A comparison of work function, surface energy and density of states near the Fermi level across films with (001) faces

Using PBE in VASP, I worked out the work function, surface energy and density of states near the Fermi level for 10 films with (001) faces, and these calculated values make up the table below.

```
crystal       crystal structure    film  work function (eV)  surface energy (J/m²)  DOS within 0.2 eV of the Fermi level (states/eV per atom)
ReTe2(001)                 Pa-3   9.8 Å               4.549                    0.5                                                        0.6
ZrTe(001)                  Pnma  10.5 Å               3.775                    1.0                                                        0.9
TiN(001)              rock salt   4.3 Å               2.600                    1.3                                                        0.6
Rh(001)                     fcc  23.0 Å               5.078                    2.4                                                        1.5
RhRu(001)                  C2/m  13.8 Å               4.580                    2.5                                                        1.3
W2MoSi6(001)               C2/m  13.4 Å               4.028                    2.7                                                        0.4
Ti2Ag(001)               I4/mmm   6.0 Å               3.982                    2.7                                                        2.4
NbWMo(001)                 Cmcm  11.4 Å               4.527                    2.8                                                        0.8
PtRu2(001)                 Immm   4.1 Å               4.245                    2.9                                                        1.8
WB(001)                    Cmcm   6.2 Å               4.486                    3.4                                                        0.6
```

Rh(001) comes out with the largest work function in the table, 5.078 eV, whilst TiN(001) has the smallest work function, 2.600 eV. For these crystals, the work function and the density of states near the Fermi level seem to vary independently of each other. Although the work function of W2MoSi6(001) (4.028 eV) is very close to that of Ti2Ag(001) (3.982 eV), the density of states near the Fermi level is quite different: 0.4 states/eV per atom against 2.4 states/eV per atom.